Gap between filled and empty levels, maximum atomic spin moment, change in volume per atom and distance to the site's neighbours computed for point defects in crystals that contain hafnium

For 12 point defects in crystals that contain hafnium, the gap between filled and empty levels, maximum atomic spin moment, change in volume per atom and distance to the site's neighbours were calculated with PBE in the unnamed plane-wave code and collected in the table below.

```
crystal    crystal structure                      defect  gap between filled and empty levels (eV)  max. spin moment of an atom (μB)  change in volume (%)  mean distance to neighbours (Å)
BaSrHf2O6               Cmmm                    12.5% Fe                                     0.380                             2.960                -1.725                           2.0061
Zr3HfO8                 Pmm2   V-doped, cell of 24 atoms                                     0.146                             0.721                -0.721                           1.8436
HfSn3O8                 C2/m                     6.25% N                                     0.980                             0.688                 0.941                           2.1311
HfGe5N8                   Pm   C-doped, cell of 28 atoms                                     0.639                             0.441                 1.234                           1.9252
MgHfSi2O7                 C2  Al-doped, cell of 33 atoms                                     0.347                             0.314                 1.275                           1.7880
HfSn3S8                 R-3m  Sb-doped, cell of 48 atoms                                     0.093                             0.176                 1.534                           2.9396
HfSiO4              I4_1/amd  Sb-doped, cell of 48 atoms                                     0.432                             0.133                 3.003                           1.9587
HfO2                  P2_1/c  Bi-doped, cell of 24 atoms                                     0.061                             0.118                 3.139                           2.2910
ZrHfGe2O8                I-4  Ga-doped, cell of 24 atoms                                     0.000                             0.103                 0.879                           1.8786
Mg2HfSiO6                 R3  Ga-doped, cell of 40 atoms                                     0.000                             0.084                -1.062                           2.0385
ZrHf3O8                 Amm2   Y-doped, cell of 24 atoms                                     0.000                             0.080                 2.172                           2.2915
HfGeO4                I4_1/a  Sc-doped, cell of 24 atoms                                     0.000                             0.073                 0.337                           2.2413
```

The table showed a tendency for crystals of larger maximum atomic spin moment to have a larger gap between filled and empty levels. The tendency did not hold for V-doped Zr3HfO8 and Sb-doped HfSiO4. With a larger maximum atomic spin moment (0.721 μB against 0.133 μB), V-doped Zr3HfO8 nevertheless had the smaller gap between filled and empty levels of the two (0.146 eV against 0.432 eV). Another exception was found for BaSrHf2O6 with 12.5% Fe and HfSn3O8 with 6.25% N. Although BaSrHf2O6 with 12.5% Fe had the larger maximum atomic spin moment, at 2.960 μB compared with 0.688 μB for HfSn3O8 with 6.25% N, its gap between filled and empty levels (0.380 eV) was smaller than that of HfSn3O8 with 6.25% N (0.980 eV). A mean gap between filled and empty levels of 0.049 eV was found for the 3 crystals that contain zirconium, compared with 0.326 eV for the remainder.